## Crystals that contain aluminium, calculated Debye temperature, elastic constant C44 and volume per atom

Below are Debye temperature, elastic constant C44 and volume per atom of 13 crystals that contain aluminium. We calculated them with UPET 0.3.1 at the PET-OMAD-S level.

| crystal | elastic Debye temperature (K) | C44 (GPa) | volume per atom (Å³) |
|---|---|---|---|
| AlGaIn4Sb6 (P3m1) | 205.75 | 18.42 | 32.62 |
| GaAlSb2 (R-3m) | 207.31 | 41.12 | 23.16 |
| AlWAsC (P3m1) | 238.04 | 29.29 | 16.06 |
| SrAl4 (I4/mmm) | 255.13 | 4.79 | 21.75 |
| Sc3AlPb (Pm-3m) | 286.92 | 16.03 | 25.88 |
| ZnAl4Pd (I422) | 331.01 | 22.92 | 15.80 |
| LaAlSi (I4_1md) | 356.37 | 49.87 | 22.25 |
| NaAlGe (half-Heusler) | 358.86 | 24.49 | 20.94 |
| AlBAs2 (P-4m2) | 439.96 | 63.11 | 18.04 |
| AlGa3InN5 (R3m) | 559.35 | 72.44 | 11.99 |
| Al3Ni2 (P-3m1) | 586.54 | 88.10 | 13.50 |
| ScAl2InN4 (R-3m) | 767.55 | 122.14 | 10.05 |
| Al6GaBN8 (P-42m) | 889.26 | 170.93 | 9.95 |

AlGaIn4Sb6 has the largest volume per atom here (32.62 Å³). Al6GaBN8 has the smallest (9.95 Å³). Crystals with a larger volume per atom mostly have a lower Debye temperature. An example against the trend: LaAlSi has a volume per atom of 22.25 Å³, AlWAsC one of 16.06 Å³. The Debye temperature of LaAlSi is 356.37 K, which is higher than 238.04 K for AlWAsC. NaAlGe and ZnAl4Pd are another exception. NaAlGe has the larger volume per atom, with 20.94 Å³ against 15.80 Å³. Yet its Debye temperature is higher, with 358.86 K against 331.01 K. The 3 crystals that contain nitrogen have a mean volume per atom of 10.66 Å³. The others average 21.00 Å³.